The densities of states near the Fermi level of crystals that contain tantalum

This table holds calculated densities of states near the Fermi level for 7 crystals that contain tantalum. The method was SCAN, run in GPAW. The geometries were not relaxed in these runs. They had been relaxed with r2SCAN before. The mean atomic mass is not a calculated result. It follows from the formula.

| crystal | structure | mean atomic mass (u) | DOS within 0.2 eV of the Fermi level (states/eV per atom) |
|---|---|---|---|
| Ta5W3 | P2/m | 182.0 | 0.771 |
| TiTaCoRu | P4mm | 97.2 | 0.483 |
| TaNbW2Si5 | Cm | 86.9 | 0.343 |
| TaSi2 | P6_422 | 79.0 | 0.339 |
| Ta3SiC4 | P-43m | 77.4 | 0.492 |
| Ta2MoSi6 | C222 | 69.6 | 0.280 |
| Ba2TaFeO6 | P4/mmm | 60.7 | 0.148 |

Crystals with a higher mean atomic mass mostly have a higher density of states near the Fermi level as well. Check TaNbW2Si5 and Ta3SiC4 for yourself. TaNbW2Si5 has the higher mean atomic mass (86.9 u, against 77.4 u for Ta3SiC4), yet its density of states near the Fermi level (0.343 states/eV per atom) is lower than that of Ta3SiC4 (0.492 states/eV per atom). For Ta5W3, the density of states near the Fermi level is 0.771 states/eV per atom. No other crystal here reaches that. At the other end stands Ba2TaFeO6, with 0.148 states/eV per atom.